**Crystals that contain copper and their degree of spin polarisation near the Fermi level and product of resistivity and mean free path**

For 6 crystals that contain copper we calculated the degree of spin polarisation near the Fermi level and product of resistivity and mean free path with PBEsol in VASP 6.6.1, and the table collects those values.

```
crystal	structure	degree of spin polarisation (%)	resistivity × mean free path (×10⁻¹⁶ Ω m²)
CoCu2Ag	R-3m	55	8.313
NiCu2Pt	R3m	44	7.283
Cu2AgRu	I-4m2	39	13.553
NiCu2Ru	P4/mmm	45	7.123
Co3Cu	P4/mmm	71	6.228
CoCu2	fluorite	78	6.702
```

The degree of spin polarisation near the Fermi level spans from 39 % for Cu2AgRu up to 78 % for CoCu2. If you sort by product of resistivity and mean free path, the degree of spin polarisation near the Fermi level mostly goes down, so a larger product of resistivity and mean free path tends to come with a lower degree of spin polarisation near the Fermi level. Against the trend, CoCu2Ag has a larger product of resistivity and mean free path than NiCu2Pt, 8.313 ×10⁻¹⁶ Ω m² against 7.283 ×10⁻¹⁶ Ω m², and a degree of spin polarisation near the Fermi level that is higher, 55 % against 44 %.